# Calculated maximum atomic spin moment, work function and mean nearest-neighbour distance of films that contain aluminium

The table below lists the maximum atomic spin moment, work function and mean nearest-neighbour distance of 9 films that contain aluminium, calculated with PBE in the unnamed code.

| crystal | crystal structure | film | max. spin moment of an atom (μB) | work function (eV) | mean nearest-neighbour distance (Å) |
|---|---|---|---|---|---|
| KEuAl2Au2(010) | Cm | 9.7 Å | 6.8 | 3.2 | 2.775 |
| TiAl5Co(001) | – | 13 Å, Ti at the surface | 0.1 | 3.3 | 2.548 |
| Ti2AlGa(110) | – | 8 Å, Ga at the surface | 0.4 | 3.9 | 2.783 |
| Ti2AlHg(110) | – | 8 Å, Hg at the surface | 0.3 | 4.1 | 2.825 |
| Al6Co2Cu4Pt3(001) | – | 13 Å, Co at the surface | 0.9 | 4.2 | 2.487 |
| Al3CoNiPt(110) | C2/m | 4.9 Å | 0.0 | 4.6 | 2.422 |
| AlFeCo2(110) | – | 8 Å, Al at the surface | 2.7 | 4.7 | 2.412 |
| Al2Fe3Ni5(101) | – | 10 Å, Al at the surface | 2.6 | 4.7 | 2.493 |
| Al4Co2Cu3(100) | – | 9 Å, Co at the surface | 0.6 | 4.7 | 2.317 |

- Among these crystals, Al3CoNiPt(110) has the smallest maximum atomic spin moment (0.0 μB) and KEuAl2Au2(010) the largest (6.8 μB).
- Compare the work function and maximum atomic spin moment columns: no clear pattern links them.
- Averaged over the 3 crystals that contain titanium, the maximum atomic spin moment is 0.3 μB. The remaining crystals average 2.3 μB.